Crystals that contain aluminium: minimum optical phonon frequency, maximum zone-centre phonon frequency without LO shift, elastic constant C33 and elastic constant C12

Using MACE-MPA-0 in MACE, I worked out the minimum optical phonon frequency, maximum zone-centre phonon frequency without LO shift, elastic constant C33 and elastic constant C12 for 12 crystals that contain aluminium, and these calculated values make up the table below.

| crystal | min. optical phonon at Γ (cm⁻¹) | max. phonon at Γ, no LO shift (cm⁻¹) | C33 (GPa) | C12 (GPa) |
|---|---|---|---|---|
| AlGaO3 (R32) | 187.61 | 685.0 | 372.6 | 166 |
| NbAlC2 (R-3m) | 137.93 | 638.2 | 516.5 | 164 |
| HfTa3Al2C2 (P3m1) | 56.03 | 554.1 | 285.9 | 127 |
| Hf3Cr2Al3 (P6_3/mcm) | -65.69 | 284.1 | 218.7 | 110 |
| Al2NiAgRu (I4mm) | 100.19 | 290.1 | 149.8 | 105 |
| Ba2NbAlO6 (P4/mmm) | 61.01 | 631.1 | 193.7 | 93 |
| Al10CoMo (R-3) | 76.00 | 331.5 | 210.5 | 81 |
| Al5AsP3N (R3m) | 63.60 | 668.8 | 193.6 | 80 |
| Zr3Al3Cu2Rh (P-62m) | 106.29 | 294.2 | 158.2 | 70 |
| Al3In2As3P2 (R3m) | 37.62 | 420.6 | 133.4 | 53 |
| Al3Ga2SbAs4 (R3m) | 38.15 | 331.9 | 126.8 | 48 |
| Mg2Mn3AlSe8 (R-3m) | 64.75 | 299.6 | 98.3 | 46 |

Crystals whose elastic constant C12 is higher mostly turn out to have a higher elastic constant C33 as well. Al2NiAgRu and Al10CoMo are a case where the tendency fails, since Al2NiAgRu has the higher elastic constant C12 (105 GPa compared with 81 GPa) but an elastic constant C33 that is lower (149.8 GPa compared with 210.5 GPa). For the 3 crystals that contain arsenic, the average elastic constant C12 comes to 60 GPa, against 107 GPa for the remaining crystals. Following the usual convention, imaginary phonon frequencies are given in the table as negative numbers. A structure with such a frequency is not stable in this form.